### Computed density of states near the Fermi level and volume per atom for crystals that contain antimony

Listed below are 11 crystals that contain antimony together with their density of states near the Fermi level and volume per atom. These values were obtained from WC calculations in SIESTA.

```
crystal,structure,DOS within 0.2 eV of the Fermi level (states/eV per atom),volume per atom (Å³)
La2Sb,I4/mmm,1.4,32.026
Ni6SbTe2,I4mm,0.8,15.154
BiSb6,C2/m,0.5,30.034
AuPdSnSb,P3m1,0.4,21.820
CuPdSb2,P-3m1,0.4,20.020
AuPdSiSb,P3m1,0.4,19.584
InNi2AgSb,P3m1,0.4,16.970
InSb2P3,P-6m2,0.3,26.580
InSbAsP,Pmm2,0.3,23.070
AlIn3Sb3N,P3m1,0.2,28.548
In2SbP,P3m1,0.1,30.212
```

The values of volume per atom do not follow those of density of states near the Fermi level in any recognizable pattern here. Of the crystals in the table, La2Sb has the largest volume per atom, at 32.026 Å³, and Ni6SbTe2 has the smallest, at 15.154 Å³.